We run the unnamed code with r2SCAN+D4 on 7 films with (11-20) faces and report their calculated band gap, ionisation energy and electron affinity in the table. We take the crystal structures as relaxed with PBE and do not relax them again.

| crystal | crystal structure | film | band gap (eV) | ionisation energy (eV) | electron affinity (eV) |
|---|---|---|---|---|---|
| Ga5As2P3(11-20) | R3m | 5.9 Å | 0.659 | 5.48 | 4.82 |
| InCuO2(11-20) | P6_3/mmc | 8.4 Å | 0.400 | 4.63 | 4.23 |
| CdHgTeS(11-20) | P3m1 | 6.7 Å | 1.593 | 5.82 | 4.23 |
| GaInAs2(11-20) | P3m1 | 8.4 Å | 1.438 | 5.36 | 3.92 |
| MgHgTeSe(11-20) | R3m | 6.7 Å | 1.705 | 5.60 | 3.90 |
| Al2PN(11-20) | P3m1 | 8.7 Å | 1.519 | 5.27 | 3.75 |
| Mg3ZnO4(11-20) | R-3m | 7.6 Å | 1.799 | 4.83 | 3.03 |

The electron affinity ranges from 3.03 eV for Mg3ZnO4(11-20) to 4.82 eV for Ga5As2P3(11-20). A larger band gap tends to go with a smaller electron affinity in this set. One exception involves CdHgTeS(11-20) and GaInAs2(11-20). The band gap of CdHgTeS(11-20) is larger (1.593 eV against 1.438 eV), but its electron affinity is larger (4.23 eV against 3.92 eV).